**Films that contain gallium: calculated minimum direct gap and electron affinity**

The table gives the minimum direct gap and electron affinity calculated for 11 films that contain gallium. The calculations were performed with SIESTA 5.4.2 at the WC level. All calculations were performed on geometries previously relaxed with PBEsol.

| crystal | crystal structure | film | minimum direct gap (eV) | electron affinity (eV) |
|---|---|---|---|---|
| Al5GaN6(10-10) | P31m | 4.7 Å | 1.987 | 3.445 |
| GaN(11-20) | wurtzite | 11.1 Å | 1.898 | 3.970 |
| Ga3AlAs4(11-20) | P3m1 | 4.0 Å | 1.877 | 3.655 |
| GaAs(11-20) | wurtzite | 4.0 Å | 1.811 | 3.656 |
| GaAlAs2(11-20) | P3m1 | 10.0 Å | 1.560 | 3.884 |
| AlGa2P2N(11-20) | P3m1 | 7.3 Å | 1.410 | 4.043 |
| Ga4TeSe5(010) | – | 12 Å, Te at the surface | 1.304 | 3.856 |
| AlGaPN(11-20) | P3m1 | 5.2 Å | 1.259 | 4.253 |
| GaCuTe2(110) | I-42d | 6.4 Å | 0.544 | 4.596 |
| VGaC2(11-20) | P6_3mc | 4.9 Å | 0.482 | 3.947 |
| Ga5SbAs4(11-20) | R3m | 6.1 Å | 0.342 | 4.718 |

The smallest electron affinity is obtained for Al5GaN6(10-10), with 3.445 eV, and the largest for Ga5SbAs4(11-20), with 4.718 eV. A tendency for the minimum direct gap to be smaller in crystals whose electron affinity is larger can be seen in the table. This tendency does not hold for GaN(11-20) and Ga4TeSe5(010). Although GaN(11-20) has the larger electron affinity of the two (3.970 eV against 3.856 eV), its minimum direct gap, 1.898 eV, is larger than that of Ga4TeSe5(010), 1.304 eV. The electron affinity of GaN(11-20) and VGaC2(11-20) is almost the same (3.970 eV and 3.947 eV), but their minimum direct gap differs clearly (1.898 eV and 0.482 eV).